## Calculated density, volume per atom and band gap for crystals of space group Cm that contain bromine

This entry lists 11 crystals of space group Cm that contain bromine together with their density, volume per atom and band gap, which I obtained from PBEsol calculations in VASP 6.6.1.

```
crystal        density (g/cm³)  volume per atom (Å³)  band gap (eV)
Na2BrClO6                 2.65                 16.12          3.798
K2BrClO6                  2.92                 16.44          3.779
Rb2BrClO6                 3.63                 17.49          3.898
Cs2BrClO6                 4.07                 19.48          4.025
Cs2IBrO6                  4.82                 19.60          3.082
Na2IBrO6                  2.76                 21.01          3.872
Ca2Si2P3Br3               3.16                 24.63          0.000
Rb2Cu2Br3Cl3              4.17                 25.67          0.000
Ca2Si2AsP2Br3             3.32                 25.68          0.000
CsGeI2Br                  4.56                 39.23          0.659
Cs4Sb3Br3                 4.22                 44.74          0.000
```

On the whole, the volume per atom is smaller where the band gap is larger. An exception I find is Cs2BrClO6, whose band gap (4.025 eV) is larger than that of Na2BrClO6 (3.798 eV) while its volume per atom (19.48 Å³) is larger than that of Na2BrClO6 (16.12 Å³). Mean volume per atom: 18.36 Å³ over the 6 crystals that contain oxygen, 31.99 Å³ over the rest.

PBEsol usually gives band gaps below the measured values.